## Computed work function and density of states near the Fermi level for a set of films with (11-20) faces

The table below lists the work function and density of states near the Fermi level of 9 films with (11-20) faces, as calculated with PBEsol in VASP. Prior to these calculations, the structures had been relaxed using PBE.

<table>
<tr><th>crystal</th><th>crystal structure</th><th>film</th><th>work function (eV)</th><th>DOS within 0.2 eV of the Fermi level (states/eV per atom)</th></tr>
<tr><td>VN(11-20)</td><td>WC type</td><td>4.1 Å</td><td>4.060</td><td>1.07</td></tr>
<tr><td>CuAuSnBi(11-20)</td><td>P3m1</td><td>6.7 Å</td><td>4.525</td><td>0.53</td></tr>
<tr><td>LaNiSnH2(11-20)</td><td>P6_3/mmc</td><td>8.9 Å</td><td>3.978</td><td>0.55</td></tr>
<tr><td>Ni2AsI(11-20)</td><td>P-6m2</td><td>5.6 Å</td><td>4.770</td><td>0.69</td></tr>
<tr><td>TiIn(11-20)</td><td>WC type</td><td>7.7 Å</td><td>3.769</td><td>1.21</td></tr>
<tr><td>MoP(11-20)</td><td>WC type</td><td>9.7 Å</td><td>4.622</td><td>0.90</td></tr>
<tr><td>MoN(11-20)</td><td>WC type</td><td>5.7 Å</td><td>4.432</td><td>0.48</td></tr>
<tr><td>WPb2(11-20)</td><td>P6_222</td><td>10.2 Å</td><td>3.915</td><td>0.75</td></tr>
<tr><td>Ni2SeS(11-20)</td><td>P-6m2</td><td>7.1 Å</td><td>4.912</td><td>1.06</td></tr>
</table>

Of the crystals listed, TiIn(11-20) has the highest density of states near the Fermi level, 1.21 states/eV per atom, and MoN(11-20) has the lowest density of states near the Fermi level, 0.48 states/eV per atom. When the density of states near the Fermi level is compared with the work function across the table, no systematic trend emerges.